# Density of states near the Fermi level and maximum atomic spin moment of crystals of space group C2/m

Let's start with the table. It has 13 crystals of space group C2/m, and the density of states near the Fermi level and maximum atomic spin moment for each come from calculations with PBEsol in VASP.

| crystal | DOS within 0.2 eV of the Fermi level (states/eV per atom) | max. spin moment of an atom (μB) |
|---|---|---|
| Co6Ru | 1.475 | 1.504 |
| Mn2Fe2Co | 1.385 | 2.174 |
| CoNi5 | 1.310 | 1.708 |
| Co2Ru | 1.220 | 1.345 |
| FeNi4 | 1.207 | 2.615 |
| Mn3Ga2Fe3 | 0.927 | 1.919 |
| FeCo3Si2 | 0.918 | 2.410 |
| FePt | 0.793 | 2.829 |
| Co2NiSn2S2 | 0.759 | 0.064 |
| SrHfFe4Ge4 | 0.649 | 1.894 |
| V2FeO6 | 0.484 | 3.521 |
| Cr3Te4 | 0.433 | 3.189 |
| CuSnO3 | 0.320 | 0.596 |

Knowing the density of states near the Fermi level of a crystal in this table doesn't really tell you much about its maximum atomic spin moment. Averaged over the 7 crystals that contain iron, the maximum atomic spin moment is 2.480 μB, while the others come to 1.401 μB. Among these crystals, V2FeO6 has the largest maximum atomic spin moment, 3.521 μB, while Co2NiSn2S2 has the smallest, 0.064 μB.